The density, volume per atom and maximum atomic spin moment listed here for 6 crystals of space group Cmmm that contain ruthenium are calculated values. We obtained them with PBEsol in GPAW 26.7.0. The mean atomic mass is included for reference. It follows from the formula and involves no calculation of the crystal.

| crystal | density (g/cm³) | volume per atom (Å³) | max. spin moment of an atom (μB) | mean atomic mass (u) |
|---|---|---|---|---|
| MnAl4NiRu2 | 6.9 | 12.768 | 1.977 | 53 |
| Co2NiRu | 10.3 | 11.237 | 1.309 | 69 |
| CoRu | 10.7 | 12.396 | 1.595 | 80 |
| Co2RhRu | 11.2 | 11.894 | 0.904 | 80 |
| CoRu7 | 11.8 | 13.497 | 1.704 | 96 |
| IrRu | 17.2 | 14.173 | 0.507 | 147 |

As a rule, the mean atomic mass is higher where the density is higher. This is a tendency, not a strict law. IrRu has the highest density in the table, at 17.2 g/cm³. The lowest density belongs to MnAl4NiRu2, at 6.9 g/cm³.